The table below lists the transverse speed of sound, shear modulus and Poisson's ratio of 10 crystals of space group P4/mmm, all calculated with PET-OMat-S in UPET 0.3.1.

| crystal | transverse speed of sound (km/s) | shear modulus (GPa) | Poisson's ratio |
|---|---|---|---|
| Co4NiRuGe4 | 1.753 | 28.2 | 0.42 |
| K3VBi2O9 | 3.492 | 67.9 | 0.15 |
| Ca2Mn2N | 2.785 | 27.2 | 0.24 |
| AlCo5Si4 | 2.748 | 49.6 | 0.38 |
| Fe6CoPt | 2.686 | 71.5 | 0.31 |
| MnPt | 2.212 | 67.8 | 0.29 |
| GePb3S4 | 2.018 | 27.2 | 0.29 |
| PtWMo2 | 2.504 | 94.8 | 0.34 |
| NiRuGe2 | 1.875 | 32.9 | 0.41 |
| FeRu | 3.512 | 131.5 | 0.09 |

Co4NiRuGe4 has the highest Poisson's ratio here, 0.42, while FeRu has the lowest Poisson's ratio, 0.09. As a rule of thumb for this table, the transverse speed of sound is lower in crystals whose Poisson's ratio is higher. AlCo5Si4 and GePb3S4 go against this. Although AlCo5Si4 has the higher Poisson's ratio of the two, 0.38 against 0.29, its transverse speed of sound is higher, 2.748 km/s against 2.018 km/s. If we split the table, the 3 crystals that contain germanium come to a mean Poisson's ratio of 0.37, compared with 0.26 for the others.